**Calculated formation energy and maximum atomic spin moment for crystals that contain strontium**

For 8 crystals that contain strontium, the formation energy and maximum atomic spin moment were calculated with PBE+D3(BJ), using VASP 6.6.1, and are collected in the following table. The mean atomic mass is listed for reference. It follows from the formula and is not a result of the calculations.

| crystal | formation energy (eV/atom) | mean atomic mass (u) | max. spin moment of an atom (μB) |
|---|---|---|---|
| Sr2FeBr2O2 | −2.17 | 60.4 | 3.2 |
| Sr3Fe2I2O5 | −2.07 | 59.0 | 3.3 |
| Sr2CdFe2Sb2O8 | −1.56 | 51.4 | 2.4 |
| Sr3Fe2Br2O5 | −2.18 | 51.2 | 3.3 |
| Sr2ZnFe2Sb2O8 | −1.58 | 48.3 | 2.5 |
| Sr2CaFe2Sb2O8 | −1.87 | 46.6 | 2.4 |
| Sr2MgFe2Sb2O8 | −1.78 | 45.5 | 2.4 |
| Sr3Fe2Cl2O5 | −2.25 | 43.8 | 3.3 |

The highest formation energy in the table is found for Sr2CdFe2Sb2O8 (−1.56 eV/atom), and the lowest for Sr3Fe2Cl2O5 (−2.25 eV/atom). Where the formation energy is higher, the maximum atomic spin moment is mostly smaller. An exception is seen with Sr2ZnFe2Sb2O8 and Sr2CaFe2Sb2O8: Sr2ZnFe2Sb2O8 has the higher formation energy (−1.58 eV/atom against −1.87 eV/atom), yet its maximum atomic spin moment (2.5 μB) is larger than that of Sr2CaFe2Sb2O8 (2.4 μB). A mean formation energy of −1.70 eV/atom is found for the 4 crystals that contain antimony, compared with −2.17 eV/atom for the rest. When one element is exchanged for heavier members of the same group, as in Sr3Fe2Cl2O5 −2.25 eV/atom, Sr3Fe2Br2O5 −2.18 eV/atom, Sr3Fe2I2O5 −2.07 eV/atom, the formation energy rises at each step.